# Computed Fermi velocity, density of states near the Fermi level and net spin moment per atom, crystals with the rock-salt structure

For 11 crystals with the rock-salt structure, the table gives the Fermi velocity, density of states near the Fermi level and net spin moment per atom as calculated with PBEsol in FLEUR. The mean atomic mass needs no calculation, since the formula fixes it.

```
crystal  mean Fermi velocity (×10⁵ m/s)  mean atomic mass (u)  DOS within 0.2 eV of the Fermi level (states/eV per atom)  net moment per atom (μB)
EuS                                 0.9                  92.0                                                      1.574                       3.5
TbBi                                0.2                 184.0                                                      8.156                       3.0
TbS                                 0.7                  95.5                                                      4.273                       2.8
TbSe                                0.6                 119.0                                                      4.911                       2.8
TbTe                                0.6                 143.3                                                      5.656                       2.8
DyAs                                0.3                 118.7                                                      8.124                       2.5
MnO                                 4.4                  35.5                                                      0.525                       2.3
MnTe                                5.3                  91.3                                                      0.739                       2.1
PrN                                 0.6                  77.5                                                      3.403                       0.9
CoH                                 3.6                  30.0                                                      0.617                       0.6
FeSi                                2.5                  42.0                                                      1.397                       0.5
```

- In most cases, a larger net spin moment per atom goes together with a higher mean atomic mass.
- Compare EuS with TbSe: EuS has the larger net spin moment per atom, 3.5 μB against 2.8 μB, while its mean atomic mass of 92.0 u is lower than the 119.0 u of TbSe.
- On average, the net spin moment per atom comes to 2.8 μB for the 4 crystals that contain terbium and to 1.8 μB for the rest.